The table gives electron affinity, mean nearest-neighbour distance, surface energy and minimum direct gap for 12 films that contain indium, calculated with PBE in VASP 6.6.1.

| crystal | crystal structure | film | electron affinity (eV) | mean nearest-neighbour distance (Å) | surface energy (J/m²) | minimum direct gap (eV) |
|---|---|---|---|---|---|---|
| InGaZnO4(11-20) | R3m | 8.4 Å | 4.803 | 1.971 | 0.966 | 1.41 |
| GaIn2N3(100) | Cmc2_1 | 15.6 Å | 4.752 | 2.032 | 1.376 | 0.43 |
| InN(110) | zinc blende | 7.1 Å | 4.651 | 2.129 | 1.250 | 0.67 |
| AlInO3(10-10) | P6_3/mmc | 5.7 Å | 4.562 | 1.909 | 0.756 | 1.43 |
| In2SbP(11-20) | P3m1 | 6.7 Å | 4.272 | 2.636 | 0.347 | 1.10 |
| AlIn2As3(010) | Cc | 12.8 Å | 4.172 | 2.536 | 0.558 | 0.85 |
| In5As4P(11-20) | R3m | 8.7 Å | 4.107 | 2.629 | 0.451 | 0.86 |
| In5AsP4(11-20) | R3m | 8.5 Å | 4.040 | 2.565 | 0.525 | 1.12 |
| GaIn4Sb3As2(11-20) | R3m | 4.5 Å | 3.745 | 2.663 | 0.267 | 1.43 |
| In3Sb2As(100) | Imm2 | 4.6 Å | 3.744 | 2.707 | 0.303 | 1.40 |
| Sc3In2N5(110) | I4/mmm | 4.6 Å | 3.578 | 2.186 | 0.904 | 0.55 |
| SrIn2As2(11-20) | P6_3/mmc | 8.6 Å | 3.395 | 2.727 | 0.611 | 0.22 |

- Of the crystals listed, InGaZnO4(11-20) has the largest electron affinity (4.803 eV). The smallest belongs to SrIn2As2(11-20) (3.395 eV).
- On the whole, the electron affinity is smaller where the mean nearest-neighbour distance is larger.
- In2SbP(11-20) and Sc3In2N5(110) are an exception. The mean nearest-neighbour distance of In2SbP(11-20), 2.636 Å, exceeds that of Sc3In2N5(110), 2.186 Å, yet the electron affinity of In2SbP(11-20) is larger: 4.272 eV against 3.578 eV.
- Taking the 6 crystals that contain arsenic, the electron affinity averages 3.867 eV, against 4.436 eV for the remainder.